Table of band gaps for crystals that contain zinc

I ran WC calculations in GPAW for 8 crystals that contain zinc, and the table gives their band gaps. Before these calculations, I relaxed the crystal structures with r2SCAN. The mean atomic mass column is derived from the formulas, not from the calculations.

```
crystal    structure  band gap (eV)  mean atomic mass (u)
SrZn2Sb2       P-3m1           0.00                  92.4
ZnCdSe2         P3m1           0.55                  83.9
ZnHgS2            Cm           0.43                  82.5
ZnCd2SeS2      I-4m2           0.84                  72.2
ZnAg2SiO4         Pc           0.52                  46.7
ZnSnO3           R-3           1.51                  46.4
ZnGeO3           R3c           1.70                  37.2
ZnGeO3           R-3           2.44                  37.2
```

- Crystals with a higher mean atomic mass mostly have a smaller band gap.
- The tendency does not hold for ZnCdSe2 and ZnHgS2. With 83.9 u against 82.5 u, ZnCdSe2 has the higher mean atomic mass, but its band gap, 0.55 eV, is larger than that of ZnHgS2, 0.43 eV.
- The largest band gap in the table belongs to ZnGeO3 (R-3) (2.44 eV), the smallest to SrZn2Sb2 (0.00 eV).
- I split the table into the 4 crystals that contain oxygen and the others. The mean band gap is 1.54 eV in the first group and 0.46 eV in the second.
- For ZnAg2SiO4 the band gap is 0.52 eV and for ZnSnO3 it is 1.51 eV, a clear difference, even though their mean atomic mass values, 46.7 u and 46.4 u, are nearly the same.